**Formation energy and volume per atom of crystals that contain sulfur**

Here we give the formation energy and volume per atom of 9 crystals that contain sulfur. The values come from PBEsol calculations in VASP 6.6.1. The calculations do not give the mean atomic mass. We obtain it from the formula.

| crystal | structure | formation energy (eV/atom) | mean atomic mass (u) | volume per atom (Å³) |
|---|---|---|---|---|
| Zr2Hf2SeS7 | Cm | −1.554 | 70.23 | 22.7 |
| ZrHf3S8 | Cmmm | −1.310 | 73.60 | 19.3 |
| K4Li4SeS3 | I4mm | −1.244 | 29.94 | 21.7 |
| LaFePS | P4/nmm | −1.184 | 64.45 | 17.7 |
| Mg2ZnCuS4 | P4mm | −0.865 | 38.22 | 16.1 |
| Zn3HgS4 | P3m1 | −0.625 | 65.62 | 20.7 |
| Sn5Te2S3 | R-3m | −0.373 | 94.49 | 26.4 |
| NiSnS2 | P-3m1 | −0.295 | 60.38 | 17.2 |
| Bi2SbS3 | P-3m1 | −0.130 | 105.98 | 23.4 |

Of all crystals here, Sn5Te2S3 has the largest volume per atom. Its value is 26.4 Å³. The smallest volume per atom belongs to Mg2ZnCuS4, with 16.1 Å³. In most cases, a crystal with a larger volume per atom also has a higher mean atomic mass. This is a tendency, not a law. Among the departures from this tendency is K4Li4SeS3. Its volume per atom of 21.7 Å³ exceeds the 17.7 Å³ of LaFePS, whereas its mean atomic mass (29.94 u) is lower than the 64.45 u found for LaFePS.